Calculated maximum gap near the Fermi level and outward shift of the neighbours for a set of point defects in crystals that contain bismuth

Below are PBEsol values of maximum gap near the Fermi level and outward shift of the neighbours for 17 point defects in crystals that contain bismuth, obtained with the unnamed code.

\begin{tabular}{lrrrr}
\hline
crystal & crystal structure & defect & max. gap near the Fermi level (eV) & mean outward shift of neighbours (Å) \\
\hline
Ba2TaBiO6 & R-3 & Bi-on-Ta antisite, cell of 40 atoms & 0.311 & 0.135 \\
InBiSe3 & – & Se vacancy (next to 3 Bi and 3 In), sheet, cell of 34 atoms & 0.658 & -0.030 \\
SiBiTe3 & – & Si-on-Bi antisite, sheet, cell of 30 atoms & 0.612 & -0.283 \\
Bi3SbTe6 & – & Te vacancy (site 5 of 6), sheet, cell of 19 atoms & 0.418 & -0.078 \\
RbBiTe2 & P6\_3/mmc & Bi vacancy, cell of 31 atoms & 0.901 & -0.050 \\
Bi5SbTe9 & – & Te vacancy (site 5 of 9), sheet, cell of 29 atoms & 0.526 & -0.085 \\
LaFeBi2O6 & R3 & Bi vacancy (3-fold site), cell of 29 atoms & 0.370 & 0.300 \\
LaBi2ClO4 & P4/mmm & La-on-Bi antisite, cell of 32 atoms & 1.787 & 0.051 \\
CaZnBiF & P4/nmm & Ca-on-Zn antisite, cell of 32 atoms & 0.305 & 0.110 \\
GeBi2Te4 & – & Bi-on-Te antisite (6-fold site), sheet, cell of 28 atoms & 0.572 & -0.012 \\
ScAlBi2O6 & R3 & Al vacancy, cell of 39 atoms & 2.187 & 0.243 \\
ScBiSb2Te6 & – & Bi-on-Te antisite (site 5 of 6), sheet, cell of 20 atoms & 0.721 & -0.072 \\
YNiBi & half-Heusler & Bi-on-Y antisite, cell of 24 atoms & 0.207 & -0.013 \\
Bi4Sb2Te9 & – & Bi-on-Te antisite (next to 3 Bi), sheet, cell of 30 atoms & 0.657 & -0.095 \\
LaBi2IO4 & P4/mmm & I-on-Bi antisite, cell of 32 atoms & 1.660 & 0.070 \\
CuBiS2 & Pnma & Bi vacancy, cell of 31 atoms & 0.205 & -0.063 \\
SrAgBiSe3 & P2\_1/m & Se vacancy (next to 1 Ag, 2 Bi and 3 Sr), cell of 23 atoms & 1.039 & -0.090 \\
\hline
\end{tabular}

The outward shift of the neighbours appears unrelated to the maximum gap near the Fermi level within this set. The 5 crystals that contain oxygen have a mean outward shift of the neighbours of 0.160 Å, against −0.063 Å for the rest.